# Calculated formation energy, density, density of states near the Fermi level and volume per atom of crystals of space group Fmmm

Below are the formation energy, density, density of states near the Fermi level and volume per atom of 6 crystals of space group Fmmm, obtained from PBE calculations in GPAW.

| crystal | formation energy (eV/atom) | density (g/cm³) | DOS within 0.2 eV of the Fermi level (states/eV per atom) | volume per atom (Å³) |
|---|---|---|---|---|
| W2MoSi6 | -0.3845 | 8.5 | 0.1 | 13.680 |
| NbW2Si6 | -0.3827 | 8.3 | 0.3 | 14.047 |
| VW2Si6 | -0.3656 | 8.0 | 0.3 | 13.477 |
| TaW2Si6 | -0.3535 | 9.4 | 0.3 | 14.055 |
| AlCuIr | -0.0660 | 11.0 | 0.5 | 14.202 |
| Hg2TeSe | 0.0795 | 8.8 | 0.5 | 28.568 |

Ordered by formation energy, the crystals fall roughly into the same order of volume per atom. VW2Si6 is an exception: its formation energy is higher than that of W2MoSi6 (-0.3656 eV/atom against -0.3845 eV/atom), yet its volume per atom is smaller (13.477 Å³ against 13.680 Å³). At the top of the volume per atom scale stands Hg2TeSe with 28.568 Å³, at the bottom VW2Si6 with 13.477 Å³. In the series VW2Si6 13.477 Å³, NbW2Si6 14.047 Å³, TaW2Si6 14.055 Å³, where a single element descends one group of the periodic table, the volume per atom grows at each step.